Calculated values of Fermi velocity, density and density of states near the Fermi level are given below for 8 crystals of space group P4/mmm. All were obtained with rVV10 using the unnamed plane-wave code.

```
crystal  mean Fermi velocity (×10⁵ m/s)  density (g/cm³)  DOS within 0.2 eV of the Fermi level (states/eV per atom)
NiCl2                               2.7             3.03                                                        1.0
ScInP2                              5.3             4.45                                                        0.3
YInP2                               5.2             4.79                                                        0.4
TiInP2                              4.7             4.87                                                        0.6
CdSnS2                              6.8             5.27                                                        0.2
Al2CoAg                             6.7             6.43                                                        0.3
TiNbN2                              7.4             6.68                                                        0.5
Hg2SeS                              5.4             9.03                                                        0.5
```

The Fermi velocity is mostly higher where the density is higher. This tendency is not followed by TiInP2 and ScInP2. Although TiInP2 has the higher density (4.87 g/cm³ against 4.45 g/cm³), its Fermi velocity is lower (4.7 ×10⁵ m/s against 5.3 ×10⁵ m/s). Of all entries, the density is highest for Hg2SeS (9.03 g/cm³) and lowest for NiCl2 (3.03 g/cm³).